# Bulk modulus, elastic constant C11 and Young's modulus across a set of crystals of two elements

The table below lists the bulk modulus, elastic constant C11 and Young's modulus of 6 crystals of two elements, all calculated with revPBE in ABINIT 10.8.3.

| crystal | structure | bulk modulus (GPa) | C11 (GPa) | Young's modulus (GPa) |
|---|---|---|---|---|
| MgSe | rock salt | 57.4 | 106.1 | 96 |
| AlIr | CsCl type | 227.2 | 300.1 | 240 |
| ZnTe | zinc blende | 40.1 | 58.8 | 54 |
| MgO | rock salt | 140.0 | 245.3 | 262 |
| AlRh | CsCl type | 188.5 | 279.4 | 230 |
| ZnSe | zinc blende | 50.4 | 72.7 | 67 |

The bulk modulus is highest for AlIr, at 227.2 GPa, and lowest for ZnTe, at 40.1 GPa. In this set, every crystal holds the same place in the ranking by elastic constant C11 as in the ranking by bulk modulus.